In this example we consider 11 sheets that contain cadmium. For each of them the electron affinity and ionisation energy were calculated at the r2SCAN level using GPAW, and the results are collected in the following table.

```
crystal    electron affinity (eV)  ionisation energy (eV)
CdMoSO6                      5.80                    9.13
CdF2                         4.52                    9.09
CdMoTeO6                     4.77                    8.33
Cd2Br3Cl                     3.68                    7.66
CdGeBr6                      5.42                    7.31
Cd2I2BrCl                    3.73                    6.72
Cd2I3Cl                      3.93                    6.67
CdBi2Te4                     4.38                    5.45
CdS                          4.23                    5.41
CdSnTeSe                     3.73                    4.67
CdH2O2                       1.75                    4.65
```

When we compare ionisation energy and electron affinity, we find that the two tend to rise together: a higher ionisation energy mostly goes with a larger electron affinity. Not every crystal fits this picture. For Cd2Br3Cl the ionisation energy is 7.66 eV, which is higher than the 5.45 eV of CdBi2Te4, but for CdBi2Te4 the electron affinity is 4.38 eV, and that of Cd2Br3Cl, 3.68 eV, is smaller. One more exception can be observed. Here Cd2I2BrCl shows a higher ionisation energy than CdS, with 6.72 eV against 5.41 eV, while the electron affinity of Cd2I2BrCl (3.73 eV) is smaller than that of CdS (4.23 eV).